## Computed band gaps for crystals with the cubic perovskite structure

The band gaps of 9 crystals with the cubic perovskite structure were computed with r2SCAN in GPAW 26.7.0. The table collects the results. Before these calculations, the structures were relaxed with PBE. Mean atomic masses are taken from the formulas, not from the calculations.

| crystal | band gap (eV) | mean atomic mass (u) |
|---|---|---|
| KZnF3 | 4.4 | 32.3 |
| SrHfO3 | 4.3 | 62.8 |
| SrZrO3 | 3.9 | 45.4 |
| SrTiO3 | 2.2 | 36.7 |
| SnPbO3 | 1.8 | 74.8 |
| TlPbI3 | 1.7 | 158.5 |
| CsSnBr3 | 0.8 | 98.3 |
| RbSnBr3 | 0.7 | 88.8 |
| BaIrO3 | 0.0 | 75.5 |

The largest band gap in the table is that of KZnF3, 4.4 eV. The smallest is that of BaIrO3, 0.0 eV. In general, a larger band gap goes with a lower mean atomic mass, with some exceptions. Compare TlPbI3 and BaIrO3. The band gap is 1.7 eV for TlPbI3 and 0.0 eV for BaIrO3. The mean atomic mass of TlPbI3, 158.5 u, is nevertheless higher than that of BaIrO3, 75.5 u. SrHfO3 and SrTiO3 likewise depart from the trend. Of the two, SrHfO3 has the larger band gap (4.3 eV and 2.2 eV). The mean atomic mass of SrHfO3 (62.8 u) is nonetheless higher than that of SrTiO3 (36.7 u). The 3 crystals that contain strontium have a mean band gap of 3.5 eV. The others have a mean of 1.6 eV.